Point defects in crystals that contain selenium: distance to the site's neighbours and substitution energy

The data cover 10 point defects in crystals that contain selenium. Their distance to the site's neighbours and substitution energy were computed in the unnamed plane-wave code at the r2SCAN+rVV10 level.

\begin{tabular}{lrrrr}
\hline
crystal & crystal structure & defect & mean distance to neighbours (Å) & substitution energy (eV) \\
\hline
W2SeS3 & P3m1 & Fe-doped, +1\% biaxial strain in the (0001) plane, cell of 24 atoms & 2.38 & 3.014 \\
NbW3Se8 & P-6m2 & I-doped, cell of 36 atoms & 2.80 & 1.692 \\
ReW3SeS7 & P3m1 & Te-doped, cell of 36 atoms & 2.71 & 1.606 \\
GaCuHg2Se4 & I-4 & Ni-doped, cell of 40 atoms & 2.33 & 1.566 \\
InSe & R3m & Cd-doped, cell of 28 atoms & 2.68 & 0.864 \\
Cu3PSe4 & Pmn2\_1 & Pb-doped, cell of 32 atoms & 2.92 & 0.823 \\
Zr3TiTe7Se & P3m1 & P-doped, cell of 36 atoms & 2.54 & 0.765 \\
PtSe2 & CdI2 type & Li-doped, cell of 27 atoms & 2.61 & 0.335 \\
Bi3Se4 & R-3m & Br-doped, cell of 28 atoms & 3.18 & 0.296 \\
NbWSe4 & P-6m2 & Mo-doped, cell of 24 atoms & 2.55 & -0.452 \\
\hline
\end{tabular}

The largest value of the substitution energy is 3.014 eV, for Fe-doped W2SeS3. The smallest is -0.452 eV, for Mo-doped NbWSe4. In this table, the distance to the site's neighbours does not follow the substitution energy in any clear way.

The pure elements serve as the source and sink of exchanged atoms. All defects are neutral.